**Lattice parameter a, formation energy and net spin moment per atom of crystals of space group I4/mcm that contain tin**

Calculated values (PBE+U, VASP) of the lattice parameter a, formation energy and net spin moment per atom for 7 crystals of space group I4/mcm that contain tin follow. The mean atomic mass column follows directly from each formula.

```
crystal,a (Å),formation energy (eV/atom),mean atomic mass (u),net moment per atom (μB)
GdRuSn4,6.74,-0.32,122.2,0.00
EuCu9Sn4,8.72,-0.14,85.6,0.50
GdCu9Sn4,8.66,-0.12,86.0,0.52
EuNi4Cu5Sn4,8.58,-0.15,84.2,0.53
GdNi9Sn4,8.35,-0.25,82.9,0.53
EuAu4Sn2,8.74,-0.37,168.2,1.01
Gd5Zn2Sn,8.23,-0.36,129.5,4.81
```

Sorting by lattice parameter a gives no recognisable order in formation energy. Of all entries, EuAu4Sn2 has the largest lattice parameter a, at 8.74 Å, and GdRuSn4 the smallest, at 6.74 Å. The mean lattice parameter a is 8.00 Å among the 4 crystals that contain gadolinium and 8.68 Å among the rest. EuCu9Sn4 (lattice parameter an 8.72 Å) and EuAu4Sn2 (lattice parameter an 8.74 Å) are close in lattice parameter a but differ clearly in formation energy, -0.14 eV/atom against -0.37 eV/atom.